Here we list densities for 8 crystals that contain nitrogen. The calculations used PBE and were run in the unnamed plane-wave code. Mean atomic mass comes from the chemical formula, not from the calculations.

```
crystal            mean atomic mass (u)  density (g/cm³)
W2N (I4/mmm)                        127           17.473
Cs3N (Cu3Au type)                   103            4.511
NaWN2 (P4/mmm)                       59            7.799
Ga3N2 (R-3c)                         47            4.795
PN (Cmmm)                            22            2.121
Na4IN (I-4m2)                        39            1.956
BN (I4_1md)                          12            2.771
Si4BN3 (Pmn2_1)                      21            2.559
```

In most cases, the mean atomic mass is higher where the density is higher. This is a tendency, not a rule. Compare BN and Na4IN. BN has the higher density, 2.771 g/cm³ against 1.956 g/cm³. But its mean atomic mass is lower, 12 u against 39 u.

Na4IN has heavier atoms than BN, but a lower density. The atoms in Na4IN are spread over more space: 32.9 Å³ per atom, compared with 7.4 Å³. That accounts for the difference. The density is highest for W2N and lowest for Na4IN. The values are 17.473 g/cm³ and 1.956 g/cm³.

PBE tends to overestimate volumes slightly. The densities it gives are then slightly too low.